Table of effective electron mass and minimum direct gap for crystals that contain zirconium

For 11 crystals that contain zirconium, effective electron mass and minimum direct gap as calculated with GLLB-SC using GPAW. Prior structure relaxation: PBEsol. Mean atomic mass: from the formula, not from the calculations.

```json
[
  {"crystal": "ZrZnAl2N4", "structure": "Pm", "electron mass (mₑ)": 0.364, "mean atomic mass (u)": 33, "minimum direct gap (eV)": 4.181},
  {"crystal": "ZrSiC2", "structure": "R3m", "electron mass (mₑ)": 0.583, "mean atomic mass (u)": 36, "minimum direct gap (eV)": 2.045},
  {"crystal": "MgZr2O5", "structure": "Cmcm", "electron mass (mₑ)": 1.904, "mean atomic mass (u)": 36, "minimum direct gap (eV)": 7.658},
  {"crystal": "ZrGeO4", "structure": "I4_1/a", "electron mass (mₑ)": 0.863, "mean atomic mass (u)": 38, "minimum direct gap (eV)": 6.943},
  {"crystal": "Zr2SiGe3N8", "structure": "Cm", "electron mass (mₑ)": 0.193, "mean atomic mass (u)": 39, "minimum direct gap (eV)": 2.174},
  {"crystal": "ZrO2", "structure": "P4_2/nmc", "electron mass (mₑ)": 1.023, "mean atomic mass (u)": 41, "minimum direct gap (eV)": 7.308},
  {"crystal": "ZrO2", "structure": "P2_1/c", "electron mass (mₑ)": 1.589, "mean atomic mass (u)": 41, "minimum direct gap (eV)": 6.694},
  {"crystal": "ZrWMoO8", "structure": "Cm", "electron mass (mₑ)": 1.272, "mean atomic mass (u)": 45, "minimum direct gap (eV)": 5.071},
  {"crystal": "Zr3HfO8", "structure": "I-42m", "electron mass (mₑ)": 1.061, "mean atomic mass (u)": 48, "minimum direct gap (eV)": 7.306},
  {"crystal": "BaZrO3", "structure": "cubic perovskite", "electron mass (mₑ)": 0.577, "mean atomic mass (u)": 55, "minimum direct gap (eV)": 6.367},
  {"crystal": "BaZr2PbO6", "structure": "Amm2", "electron mass (mₑ)": 0.857, "mean atomic mass (u)": 62, "minimum direct gap (eV)": 6.396}
]
```

MgZr2O5 has the largest minimum direct gap (7.658 eV), and ZrSiC2 has the smallest minimum direct gap (2.045 eV). Crystals with a larger effective electron mass mostly have a larger minimum direct gap. ZrO2 (P2_1/c) and ZrO2 (P4_2/nmc) go against this. ZrO2 (P2_1/c) has the larger effective electron mass (1.589 mₑ against 1.023 mₑ) but a smaller minimum direct gap (6.694 eV against 7.308 eV). A further exception: although the effective electron mass of ZrWMoO8 (1.272 mₑ) is larger than that of ZrGeO4 (0.863 mₑ), the minimum direct gap of ZrWMoO8 (5.071 eV) is smaller than that of ZrGeO4 (6.943 eV). Despite close effective electron mass values of 0.583 mₑ and 0.577 mₑ, ZrSiC2 and BaZrO3 differ clearly in minimum direct gap: 2.045 eV and 6.367 eV. Averaged over the 8 crystals that contain oxygen, minimum direct gap is 6.718 eV. The remaining crystals average 2.800 eV.